# Table of work function and mean nearest-neighbour distance for films with (0001) faces

The table lists the work function and mean nearest-neighbour distance of 7 films with (0001) faces, calculated with PBEsol in GPAW 26.7.0.

\begin{tabular}{lrrrr}
\hline
crystal & crystal structure & film & work function (eV) & mean nearest-neighbour distance (Å) \\
\hline
NiSi2(0001) & CdI2 type & 5.3 Å & 5.204 & 2.4256 \\
Cu3Sn(0001) & P6\_3/mmc & 4.2 Å & 4.487 & 2.5897 \\
Rh3W(0001) & P6\_3/mmc & 6.5 Å & 5.331 & 2.6156 \\
Ta5Al4Ge6(0001) & – & 11 Å, Al at the surface & 4.197 & 2.6359 \\
MoSn2(0001) & P6\_222 & 9.9 Å & 4.254 & 2.7574 \\
Te(0001) & P3\_221 & 15.9 Å & 4.464 & 2.8382 \\
Na2Li3In4(0001) & – & 9 Å, Na at the surface & 2.280 & 2.8940 \\
\hline
\end{tabular}

With 2.8940 Å, Na2Li3In4(0001) showed the largest mean nearest-neighbour distance of all entries. At the other end, the mean nearest-neighbour distance of NiSi2(0001) was 2.4256 Å. In most cases, a larger work function was accompanied by a smaller mean nearest-neighbour distance. The trend was broken by Te(0001) and Ta5Al4Ge6(0001): although the work function was larger for Te(0001) (4.464 eV) than for Ta5Al4Ge6(0001) (4.197 eV), the mean nearest-neighbour distance of Te(0001) was larger, at 2.8382 Å against 2.6359 Å.